Here we have calculated the mean nearest-neighbour distance and electron affinity for 11 sheets that contain tungsten, using PBE+D3(BJ) as the method and the unnamed code as the program, and collected the results in a table.

| crystal | form | mean nearest-neighbour distance (Å) | electron affinity (eV) |
|---|---|---|---|
| W2Se3S | single layer | 2.47 | 3.51 |
| WS2 | parallel, S over S | 2.41 | 3.85 |
| WMoS4 | 2 layers | 2.40 | 4.12 |
| WMoO4 | single layer | 2.03 | 5.34 |
| WTeSe | single layer | 2.61 | 3.37 |
| Cu2WS4 | 4 layers | 2.26 | 4.28 |
| W2SeS3 | 2 layers | 2.43 | 4.12 |
| WMoSe4 | 5 layers | 2.53 | 3.98 |
| TaNbWS6 | single layer | 2.44 | 5.68 |
| WMo2S6 | single layer | 2.40 | 4.14 |
| WSeS | 4 layers | 2.45 | 3.90 |

The mean nearest-neighbour distance and the electron affinity generally move in opposite directions here: where the mean nearest-neighbour distance is larger, the electron affinity is usually smaller. Not every pair follows the trend, however. TaNbWS6 has a larger mean nearest-neighbour distance than WMoS4, with 2.44 Å compared with 2.40 Å, but its electron affinity of 5.68 eV is larger than the 4.12 eV of WMoS4. A second exception comes from WMoSe4 and WS2. Of the two, WMoSe4 has the larger mean nearest-neighbour distance, 2.53 Å against 2.41 Å, yet its electron affinity of 3.98 eV is larger than the 3.85 eV of WS2. Among the crystals listed, 5 contain selenium. Their electron affinity averages 3.78 eV, compared with 4.57 eV for the others.